Listed below are the density and lattice parameter a of 9 crystals with the antifluorite structure, as calculated with PBE in VASP. The mean atomic mass is taken from the formula of each crystal rather than from the calculations.

| crystal | density (g/cm³) | a (Å) | mean atomic mass (u) |
|---|---|---|---|
| Mg2V | 2.35 | 6.548 | 33 |
| Na2Sb | 2.76 | 7.388 | 56 |
| Sc2Cd | 4.19 | 6.844 | 67 |
| Cd2Mo | 7.68 | 6.522 | 107 |
| Zn2Ir | 10.36 | 5.916 | 108 |
| Ga2Pt | 10.23 | 6.011 | 112 |
| Hg2O | 12.14 | 6.112 | 139 |
| W2Se | 14.06 | 5.953 | 149 |
| W2I | 13.37 | 6.264 | 165 |

In most cases, the crystal with the higher density has the smaller lattice parameter a. An exception: W2I has a density of 13.37 g/cm³ and Zn2Ir one of 10.36 g/cm³, so the density of W2I is higher. Even so, the lattice parameter a of W2I (6.264 Å) is larger than that of Zn2Ir (5.916 Å).